This log entry collects the estimated Vickers hardness and band gap of 11 crystals of space group P-43m, calculated at the PBEsol level in VASP.

```
crystal,estimated Vickers hardness (GPa),band gap (eV)
GaAl3N4,17,3.31
Ga3BN4,21,2.54
Al3InN4,15,2.47
Ga3AlN4,16,2.32
Al4SbAs3,5,0.63
Al3BAs4,7,0.53
B4P3N,28,0.44
Si5Sn3,6,0.43
In4Sb3As,3,0.00
In4PN3,6,0.00
In4SbP3,4,0.00
```

Sorting by estimated Vickers hardness roughly sorts by band gap as well, with a higher estimated Vickers hardness usually meaning a larger band gap. An exception is B4P3N against Al3InN4. Its estimated Vickers hardness is higher (28 GPa against 15 GPa), yet its band gap is smaller (0.44 eV against 2.47 eV). The 3 crystals that contain gallium have a mean band gap of 2.72 eV, against 0.56 eV for the rest.

Band gaps calculated with PBEsol are usually smaller than measured ones.